**Crystals of space group R3c: minimum optical phonon frequency, shear modulus and elastic constant C12**

This table holds calculated values of the minimum optical phonon frequency, shear modulus and elastic constant C12 for 13 crystals of space group R3c. The calculations were done in MACE at the MACE-MPA-0 level.

<table>
<tr><th>crystal</th><th>min. optical phonon at Γ (cm⁻¹)</th><th>shear modulus (GPa)</th><th>C12 (GPa)</th></tr>
<tr><td>InBiC3N6</td><td>50.7</td><td>16</td><td>48</td></tr>
<tr><td>Ag3PO3</td><td>38.6</td><td>15</td><td>55</td></tr>
<tr><td>AlInSe3</td><td>54.2</td><td>21</td><td>56</td></tr>
<tr><td>CuGeSe3</td><td>56.9</td><td>9</td><td>57</td></tr>
<tr><td>AlGaSe3</td><td>58.8</td><td>21</td><td>61</td></tr>
<tr><td>AlInS3</td><td>79.7</td><td>32</td><td>69</td></tr>
<tr><td>MgTiO3</td><td>227.1</td><td>76</td><td>117</td></tr>
<tr><td>ScInO3</td><td>135.2</td><td>71</td><td>134</td></tr>
<tr><td>DyGaO3</td><td>117.0</td><td>63</td><td>141</td></tr>
<tr><td>AlInO3</td><td>139.5</td><td>91</td><td>148</td></tr>
<tr><td>TiInO3</td><td>97.0</td><td>51</td><td>153</td></tr>
<tr><td>AlFeO3</td><td>179.8</td><td>89</td><td>156</td></tr>
<tr><td>ScAlO3</td><td>224.8</td><td>103</td><td>160</td></tr>
</table>

For the shear modulus, the two extremes are ScAlO3, at 103 GPa, and CuGeSe3, at 9 GPa. Crystals with a higher minimum optical phonon frequency mostly have a higher shear modulus as well, although this is a tendency rather than a strict rule. Not every pair follows this. Although CuGeSe3 has a higher minimum optical phonon frequency than InBiC3N6 (56.9 cm⁻¹ against 50.7 cm⁻¹), its shear modulus is lower (9 GPa against 16 GPa). The series AlInO3 91 GPa, AlInS3 32 GPa, AlInSe3 21 GPa changes only one element, taken from successive rows of one group. The shear modulus drops at every step. The 8 crystals that contain oxygen have a mean shear modulus of 70 GPa, while the others have a mean of 20 GPa.